Table of bulk modulus, Debye temperature, Young's modulus and density: crystals that contain silicon

This table holds calculated bulk modulus, Debye temperature, Young's modulus and density for 11 crystals that contain silicon. The method is PBEsol, and the program is the unnamed code.

\begin{tabular}{lrrrr}
\hline
crystal & bulk modulus (GPa) & elastic Debye temperature (K) & Young's modulus (GPa) & density (g/cm³) \\
\hline
NbRuSi (half-Heusler) & 198.02 & 359.13 & 151 & 7.348 \\
Si5Sn2C (Cmm2) & 86.97 & 401.73 & 112 & 4.011 \\
MnCoRuSi (F-43m) & 255.89 & 521.85 & 286 & 8.611 \\
HfNiRuSi2 (I-4m2) & 203.07 & 443.42 & 250 & 9.279 \\
TaWSi4 (C2/m) & 211.24 & 581.84 & 408 & 9.528 \\
Li2HgSiSe4 (Ama2) & 35.33 & 193.61 & 36 & 4.852 \\
FeSi2 (P4/mmm) & 198.12 & 730.91 & 325 & 5.085 \\
Ca3SiS (Imma) & 41.60 & 311.04 & 46 & 2.185 \\
Si9Ge5 (R3m) & 84.80 & 487.71 & 142 & 3.491 \\
Si5Sn2Pb (Cmm2) & 63.57 & 298.82 & 86 & 4.788 \\
ThCu2Si2 (P4/nmm) & 140.56 & 375.40 & 179 & 8.509 \\
\hline
\end{tabular}

Density ranges from 2.185 g/cm³ for Ca3SiS to 9.528 g/cm³ for TaWSi4. As bulk modulus rises, density mostly rises too. Si9Ge5 and Li2HgSiSe4 break the pattern. The bulk modulus of Si9Ge5 is higher (84.80 GPa against 35.33 GPa), but its density is lower (3.491 g/cm³ against 4.852 g/cm³). For the 3 crystals that contain ruthenium, the mean density comes to 8.413 g/cm³. The remaining crystals give 5.306 g/cm³.